The table lists the transverse speed of sound and mean nearest-neighbour distance of 11 crystals that contain nickel, calculated with PBEsol in VASP 6.6.1. The mean atomic mass follows directly from the composition and is not a calculated quantity.

| crystal | transverse speed of sound (km/s) | mean atomic mass (u) | mean nearest-neighbour distance (Å) |
|---|---|---|---|
| NiN (zinc blende) | 2.188 | 36.4 | 1.847 |
| Ni3AgC (Pm-3m) | 2.705 | 59.2 | 2.047 |
| NiSbS (P2_13) | 2.910 | 70.8 | 2.398 |
| NiSe2 (Pa-3) | 2.579 | 72.2 | 2.416 |
| Al2CoNi (P4/mmm) | 3.368 | 42.9 | 2.465 |
| VNiSb (half-Heusler) | 2.590 | 77.1 | 2.519 |
| ScNi2 (cubic Laves) | 3.179 | 54.1 | 2.547 |
| NiRu (P4/mmm) | 3.448 | 79.9 | 2.558 |
| Sc4Ni3PdSb4 (P-43m) | 3.068 | 79.1 | 2.633 |
| MgNi2Sn (Heusler) | 2.651 | 65.1 | 2.639 |
| In4NiAg (P4/mmm) | 1.844 | 104.3 | 2.693 |

The highest transverse speed of sound belongs to NiRu and the lowest transverse speed of sound to In4NiAg. In this set, knowing the mean atomic mass gives no useful indication of the transverse speed of sound.